Table of shortest interatomic distances for crystals of space group P6_3/mmc

This table contains calculated shortest interatomic distances for 9 crystals of space group P6_3/mmc. Method: PBE. Program: the unnamed code. Mean atomic mass: obtained from the formula, not computed.

\begin{tabular}{lrr}
\hline
crystal & mean atomic mass (u) & shortest distance (Å) \\
\hline
La & 138.91 & 3.73 \\
LiTaS2 & 63.00 & 2.50 \\
Ge & 72.63 & 2.49 \\
Nb2BS & 57.17 & 2.27 \\
Ru2AlC & 60.28 & 2.10 \\
Ti3SiC2 & 32.62 & 2.09 \\
V2AlC & 35.22 & 2.02 \\
AlCr2C & 35.75 & 1.96 \\
Na2CO3 & 17.66 & 1.30 \\
\hline
\end{tabular}

Where the shortest interatomic distance is larger, the mean atomic mass is mostly higher as well. An exception is Ti3SiC2: its shortest interatomic distance is larger than that of AlCr2C (2.09 Å against 1.96 Å), but its mean atomic mass is lower (32.62 u against 35.75 u). The largest shortest interatomic distance in the table belongs to La (3.73 Å), the smallest shortest interatomic distance to Na2CO3 (1.30 Å).